The lattice parameter a, formation energy and density of 12 crystals of space group Aem2 were calculated with GPAW 26.7.0 at the r2SCAN level and are collected in the table. Unlike the other columns, the mean atomic mass comes straight from the formula rather than from the calculations.

```
crystal        a (Å)  formation energy (eV/atom)  density (g/cm³)  mean atomic mass (u)
GaCuSiSe4     7.9531                     -0.5026             4.83                  68.2
Mo2Si3Ge      9.1542                     -0.3586             6.99                  58.1
ZnIn2Se4      8.1173                     -0.7486             5.31                  87.3
W2Si3Ge       9.1794                     -0.1801            10.46                  87.4
Al2CuAgTe4    8.7057                     -0.3932             5.24                  92.0
CdGeAs2       8.4142                     -0.1216             5.47                  83.7
GaCuHg2S4     8.0966                     -0.4813             6.19                  82.8
CdCu2SnTeSe3  8.4373                     -0.3980             5.79                  90.3
In2CdS4       8.0851                     -0.7806             4.28                  67.2
ZnCu2PbTe4    8.8535                     -0.2291             6.40                 113.8
GaInAs2       8.3463                     -0.4156             5.45                  83.6
Cu2ZnSnS4     7.6885                     -0.5115             4.54                  54.9
```

In most cases a crystal with a larger lattice parameter a also has a higher formation energy. Compare Mo2Si3Ge and CdGeAs2: 9.1542 Å against 8.4142 Å for the lattice parameter a, but -0.3586 eV/atom against -0.1216 eV/atom for the formation energy, so the formation energy of Mo2Si3Ge is lower despite its larger lattice parameter a. The 3 crystals that contain germanium have a mean lattice parameter a of 8.9159 Å, against 8.2537 Å for the rest.